**Films with (100) faces: density of states near the Fermi level, surface energy and work function**

The table lists the density of states near the Fermi level, surface energy and work function of 11 films with (100) faces. All values were calculated with PBE in VASP.

```
crystal          crystal structure    film  DOS within 0.2 eV of the Fermi level (states/eV per atom)  surface energy (J/m²)  work function (eV)
Zr2Ti2NbN5(100)               C2/m   9.1 Å                                                        0.6                   2.50                 4.1
MnP(100)                      Pnma  10.4 Å                                                        0.7                   2.43                 4.8
FeNi2(100)                  I4/mmm   6.3 Å                                                        1.0                   2.31                 4.3
TiTaSi4(100)                  Amm2   3.6 Å                                                        1.0                   1.97                 4.7
CoIrSiGe(100)                 P2_1   9.3 Å                                                        0.8                   1.53                 4.6
TiAl2Ni(100)                I4/mmm   4.3 Å                                                        1.1                   1.37                 4.2
Ba2PdO3(100)                  Immm   9.7 Å                                                        0.3                   1.01                 2.5
LaPd2Sb2(100)               P4/nmm   9.4 Å                                                        0.6                   0.71                 4.1
SrLaBi(100)                 I4/mmm   9.8 Å                                                        1.1                   0.61                 2.8
Sr2Pb3(100)                 P4/mbm   8.4 Å                                                        0.7                   0.49                 3.3
Sr3Hg2(100)                 P4/mbm   4.6 Å                                                        0.8                   0.48                 2.7
```

Crystals with a higher surface energy tend to have a larger work function. The trend is not strict. The trend does not hold for Zr2Ti2NbN5(100) and CoIrSiGe(100). Zr2Ti2NbN5(100) has a higher surface energy than CoIrSiGe(100) (2.50 J/m² and 1.53 J/m²). Its work function of 4.1 eV is still smaller than the 4.6 eV of CoIrSiGe(100). Splitting the table helps here. The 3 crystals that contain strontium average 2.9 eV in work function, and the rest average 4.2 eV.